Computed densities of states near the Fermi level of crystals that contain platinum

Computed values of the densities of states near the Fermi level are given for 17 crystals that contain platinum. We used PBEsol within GPAW 26.7.0. All structures had been relaxed with r2SCAN before these calculations. Unlike the other columns, the mean atomic mass comes from the formula.

```
crystal               mean atomic mass (u)  DOS within 0.2 eV of the Fermi level (states/eV per atom)
LiPt7 (Fm-3m)                       171.56                                                      1.119
TaPtIrW (Pmm2)                      188.02                                                      0.674
TiPdPt2Si4 (Pm)                      82.10                                                      0.571
PtS (rock salt)                     113.57                                                      0.492
TiPtSiGe (Pmn2_1)                    85.92                                                      0.415
PtBi2 (P31m)                        204.35                                                      0.401
Al2Pt (antifluorite)                 83.01                                                      0.392
PtSn4 (Ccce)                        133.98                                                      0.349
Ti2Al3PtRu4 (R3m)                    77.60                                                      0.347
Pt3SiGe (Cmcm)                      137.19                                                      0.345
NaAlPt3 (P6/mmm)                    127.04                                                      0.343
LuPtSn (P-62m)                      162.92                                                      0.334
Au8Pt (I4/mmm)                      196.76                                                      0.285
HfPtSi2 (Pmn2_1)                    107.44                                                      0.274
PdPtSi2 (Pmc2_1)                     89.42                                                      0.245
CoPtSiGe (Pmc2_1)                    88.68                                                      0.244
Pt2SiGe (Pmn2_1)                    122.72                                                      0.239
```

We find no clear trend between the mean atomic mass and the density of states near the Fermi level.